The table lists the band gaps of 10 crystals that contain gallium, calculated with PBE0 in the unnamed code. Structural relaxation preceded these calculations and was performed with PBE. The mean atomic mass is determined by the formula and requires no calculation.

```
crystal	band gap (eV)	mean atomic mass (u)
Sc2AlGaO6 (R3)	6.98	28.26
YSc2Al2GaN6 (C2)	3.04	32.21
LuSc3Al2Ga2O12 (R3)	6.81	34.76
Sc2AlGaInN5 (Cm)	3.69	37.15
Sc2Ga2InN5 (Cm)	3.46	41.42
HfTiGaCuO6 (R3)	3.08	45.56
Lu3ScAl2Ga2O12 (R3)	6.63	47.76
AlGaIn2N4 (Cm)	2.32	47.80
GaInN2 (R-3m)	2.17	53.14
Ga2InAs2P (P3m1)	1.18	72.51
```

Of the crystals listed, Sc2AlGaO6 has the largest band gap (6.98 eV) and Ga2InAs2P the smallest (1.18 eV). Where the band gap is larger, the mean atomic mass is mostly lower.

Lu3ScAl2Ga2O12 departs from this tendency: its band gap is larger than that of YSc2Al2GaN6 (6.63 eV against 3.04 eV), yet its mean atomic mass is higher (47.76 u against 32.21 u). The 4 crystals in the table that contain oxygen differ in mean band gap from the others: 5.88 eV compared with 2.64 eV.